Table of Young's modulus, formation energy and minimum optical phonon frequency for crystals that contain hafnium

For 10 crystals that contain hafnium, the Young's modulus, formation energy and minimum optical phonon frequency were calculated with PET-OMat-S using UPET, and the results are collected below.

| crystal | Young's modulus (GPa) | formation energy (eV/atom) | min. optical phonon at Γ (cm⁻¹) |
|---|---|---|---|
| Hf2Sn2PI (P4mm) | 89.4 | -0.277 | 56.6 |
| HfTiC2 (P6_3mc) | 116.7 | -0.397 | 92.1 |
| Hf2TiNiSi8 (Pm) | 151.2 | -0.383 | 93.3 |
| HfSiN2 (P4/mmm) | 175.2 | -0.608 | -392.1 |
| HfTa2CrW2 (C2/m) | 187.2 | 0.132 | 85.2 |
| HfTiCo4Si4 (Cmmm) | 227.3 | -0.683 | 86.8 |
| Zr2Hf2NbN5 (I4/mmm) | 323.1 | -1.647 | 74.4 |
| YHfN2 (P4/mmm) | 348.2 | -1.756 | 169.8 |
| HfTi2CN2 (Immm) | 395.7 | -1.507 | 176.2 |
| HfTi3C3N (R3m) | 412.5 | -1.136 | 113.3 |

HfTa2CrW2 has the highest formation energy in the table, at 0.132 eV/atom, and YHfN2 the lowest, at -1.756 eV/atom. In general, where the Young's modulus is higher, the formation energy is lower, with some exceptions. HfTa2CrW2 does not fit this tendency. Its Young's modulus is higher than that of HfTiC2 (187.2 GPa against 116.7 GPa), yet its formation energy is higher (0.132 eV/atom against -0.397 eV/atom). On average, the formation energy comes to -1.331 eV/atom for the 5 crystals that contain nitrogen and to -0.322 eV/atom for the remaining ones. If a phonon frequency below is negative, read it as imaginary. That is a sign the structure, in this form, is not stable.